Computed effective electron mass and Poisson's ratio for crystals that contain lutetium

Using PBEsol in the unnamed code, we calculated the effective electron mass and Poisson's ratio of 9 crystals that contain lutetium, and the results are listed below.

```
crystal            electron mass (mₑ)  Poisson's ratio
Lu2Mn2O7 (Fd-3m)                  0.7           0.2713
Lu2MgHfO6 (R3)                    0.4           0.2887
LuScV2O8 (I-4m2)                  1.1           0.3436
LuY3O6 (R3)                       0.5           0.3072
Ba3Lu2O6 (I4/mmm)                 1.1           0.3146
LuTaO4 (Pnc2)                     1.3           0.3757
Lu2Hf2O7 (Fd-3m)                  0.5           0.2727
LuYO3 (Cm)                        1.1           0.3039
Lu2VAsO8 (I-4m2)                  2.1           0.3202
```

At the top end of the Poisson's ratio range sits LuTaO4 with 0.3757, and at the bottom end sits Lu2Mn2O7 with 0.2713. There is a general tendency for the effective electron mass to be larger in crystals whose Poisson's ratio is higher. Counterexample: Lu2MgHfO6, Poisson's ratio 0.2887, effective electron mass 0.4 mₑ, against Lu2Mn2O7, Poisson's ratio 0.2713, effective electron mass 0.7 mₑ. The Poisson's ratio is higher for Lu2MgHfO6, the effective electron mass smaller.